Listed are 10 crystals of space group P6/mmm that contain bismuth with their densities, as calculated by PBE in the unnamed code. Mean atomic masses were determined from the formulae and are not outputs of the calculations.

| crystal | mean atomic mass (u) | density (g/cm³) |
|---|---|---|
| Bi4Te | 192.70 | 8.90 |
| Zn2Bi | 113.25 | 8.56 |
| HfBiH2 | 97.37 | 8.47 |
| B2Bi3 | 129.71 | 7.46 |
| BiS | 120.52 | 7.26 |
| NaTi3Bi2 | 97.43 | 6.63 |
| Si2BiTe2 | 104.07 | 6.35 |
| Na2Bi | 84.99 | 4.99 |
| BiO5 | 48.16 | 4.70 |
| Al3BiO | 61.19 | 4.49 |

The mean atomic mass and the density tend to rise together, with a higher mean atomic mass usually accompanied by a higher density. An exception is seen for B2Bi3 and Zn2Bi: B2Bi3 has the higher mean atomic mass of the two (129.71 u against 113.25 u), yet its density is lower (7.46 g/cm³ against 8.56 g/cm³). Despite the heavier atoms of B2Bi3, its density is lower than that of Zn2Bi. The volume per atom is larger (28.89 Å³ against 21.98 Å³), and since density is mass over volume per atom, this accounts for the difference. HfBiH2 and NaTi3Bi2 have nearly the same mean atomic mass (97.37 u and 97.43 u) but clearly different values of the density (8.47 g/cm³ and 6.63 g/cm³). The densities here are likely slightly too low, since PBE usually gives volumes slightly larger than measured.